Using PBEsol as implemented in GPAW 26.7.0, the formation energy and band gap of 8 crystals that contain beryllium were calculated. The results are shown below. The mean atomic mass is taken from the formula of each crystal, not from the calculations.

| crystal | structure | formation energy (eV/atom) | mean atomic mass (u) | band gap (eV) |
|---|---|---|---|---|
| Ti3Be2Ga | P-3m1 | -0.2177 | 38.56 | 0.00 |
| TiBeTeC | R3m | 0.2748 | 49.12 | 0.00 |
| TaBe12 | I4/mmm | -0.1371 | 22.24 | 0.00 |
| Zn3Be2HgS6 | P3m1 | -0.7455 | 50.59 | 0.97 |
| Mg2Zn3BeTe6 | P3m1 | -0.4929 | 84.95 | 1.50 |
| KBeSb | P6_3/mmc | -0.2360 | 56.62 | 0.73 |
| Be3CdSe3S | R3m | -0.7199 | 51.05 | 2.53 |
| MnBe2 | P6_3/mmc | -0.2575 | 24.32 | 0.00 |

Zn3Be2HgS6 and Be3CdSe3S have nearly the same mean atomic mass, 50.59 u and 51.05 u, but clearly different band gaps, 0.97 eV and 2.53 eV. Crystals with a higher mean atomic mass mostly also have a larger band gap. Mg2Zn3BeTe6 goes against this trend. Its mean atomic mass is higher than that of Be3CdSe3S, 84.95 u against 51.05 u. Yet its band gap is smaller, 1.50 eV against 2.53 eV. It is common for PBEsol to give band gaps that are smaller than measured ones.